Calculations with PBE in the unnamed plane-wave code provided the shear modulus and Debye temperature of the 11 crystals of space group P4/mmm that contain silver listed here.

```
crystal     shear modulus (GPa)  elastic Debye temperature (K)
La2TlCdAg4                   11                         129.74
CaLa2CdAg4                   13                         156.52
Cu2AgSn                      23                         213.08
NaSc2AgTe4                   24                         226.74
Cd2AgCCl                     24                         236.83
InCu2Ag                      25                         222.37
NiAg                         44                         295.34
InNi2Ag                      52                         316.92
TiAg2MoO6                    76                         505.14
LaTi2AgO6                    80                         527.02
KTa2AgO6                     89                         480.39
```

In this set, La2TlCdAg4 has the lowest shear modulus, 11 GPa, and KTa2AgO6 the highest, 89 GPa. Crystals with a higher Debye temperature mostly have a higher shear modulus as well. The tendency fails for Cd2AgCCl and InCu2Ag. Although Cd2AgCCl has the higher Debye temperature, 236.83 K against 222.37 K, its shear modulus of 24 GPa is lower than the 25 GPa of InCu2Ag. The 3 crystals that contain oxygen have a mean shear modulus of 82 GPa. For the others, the mean is 27 GPa. Calculations of this kind cannot tell whether each of these crystals can be prepared, and some of them exist only on paper.